The table below lists the work function and density of states near the Fermi level of 9 single layers, calculated with r2SCAN in VASP 6.6.1. I should mention that the geometries were relaxed with PBE before these calculations were done.

| crystal | work function (eV) | DOS within 0.2 eV of the Fermi level (states/eV per atom) |
|---|---|---|
| ReMoSe4 | 4.48 | 0.455 |
| ReMoTe4 | 4.53 | 0.333 |
| ReMoS4 | 4.63 | 0.523 |
| LaCBr | 4.69 | 0.333 |
| FeS | 4.94 | 0.446 |
| Ti2WSn2Se10 | 5.57 | 0.342 |
| NbSn3S8 | 5.98 | 0.355 |
| HfSnSe3S | 6.14 | 0.114 |
| V2SnS6 | 6.21 | 0.581 |

The work function ranges from 4.48 eV for ReMoSe4 to 6.21 eV for V2SnS6. Comparing the work function with the density of states near the Fermi level, there is no clear relation between them for this set of crystals.